# Table of effective hole mass and minimum direct gap for crystals of two elements

For 13 crystals of two elements, the table gives the effective hole mass and minimum direct gap as calculated with PBE in FLEUR MaX-R8.1. Before these calculations, the structures had been relaxed with another method, r2SCAN. One column is not a calculated result: the mean atomic mass, which is fixed by the formula.

| crystal | hole mass (mₑ) | mean atomic mass (u) | minimum direct gap (eV) |
|---|---|---|---|
| PbS (rock salt) | 0.14 | 119.6 | 0.438 |
| CdTe (zinc blende) | 0.15 | 120.0 | 0.664 |
| AlSb (zinc blende) | 0.17 | 74.4 | 1.430 |
| GaN (zinc blende) | 0.35 | 41.9 | 1.773 |
| AlAs (wurtzite) | 0.29 | 51.0 | 1.784 |
| Li3Sb (P6_3/mmc) | 0.43 | 35.6 | 1.826 |
| Au2S (Pn-3m) | 0.45 | 142.0 | 2.117 |
| SrO (rock salt) | 0.86 | 51.8 | 3.406 |
| KI (CsCl type) | 0.85 | 83.0 | 3.687 |
| CsI (CsCl type) | 1.00 | 129.9 | 3.877 |
| PbCl2 (Pnma) | 2.06 | 92.7 | 3.975 |
| NaBr (rock salt) | 0.99 | 51.4 | 4.217 |
| KBr (rock salt) | 1.36 | 59.5 | 4.425 |

At the top of the range of effective hole mass is PbCl2 with 2.06 mₑ. At the bottom is PbS with 0.14 mₑ. In most cases, a crystal with a larger minimum direct gap also has a larger effective hole mass. Against this tendency, AlAs has a larger minimum direct gap than GaN (1.784 eV against 1.773 eV) and still a smaller effective hole mass (0.29 mₑ against 0.35 mₑ).